Exercise: comparing density, reflectance at 589 nm and extinction coefficient at 193 nm across crystals that contain oxygen

We start from a table of 11 crystals that contain oxygen. For each one it gives the density, reflectance at 589 nm and extinction coefficient at 193 nm, as calculated with HSE06 in VASP.

```
crystal,structure,density (g/cm³),reflectance at 589 nm (%),extinction coefficient at 193 nm
ZrGeO3,cubic perovskite,5.121,20.04,2.091
LaYO3,cubic perovskite,5.845,13.07,1.425
W3MoO12,I4mm,6.261,17.84,1.351
K2TaNbO6,R3m,5.828,12.88,1.221
SiGe6O8,F-43m,4.053,11.64,1.174
Ba2BiSbO6,R-3,7.451,13.23,0.813
Sr2TaAlO6,Fm-3m,6.747,10.65,0.466
Li3BiO4,I-43m,5.994,11.25,0.434
SrSnO3,Imma,6.375,9.51,0.240
LiO,P4_2/mnm,1.962,4.24,0.218
La2ScAlO6,R-3,6.162,11.55,0.030
```

In this set, no crystal has a density above that of Ba2BiSbO6 (7.451 g/cm³), and none has one below that of LiO (1.962 g/cm³). For this set, the density and the extinction coefficient at 193 nm appear to be unrelated. Compare W3MoO12 with La2ScAlO6. Their densities are almost equal, 6.261 g/cm³ and 6.162 g/cm³, while their extinction coefficients at 193 nm differ clearly: 1.351 against 0.030.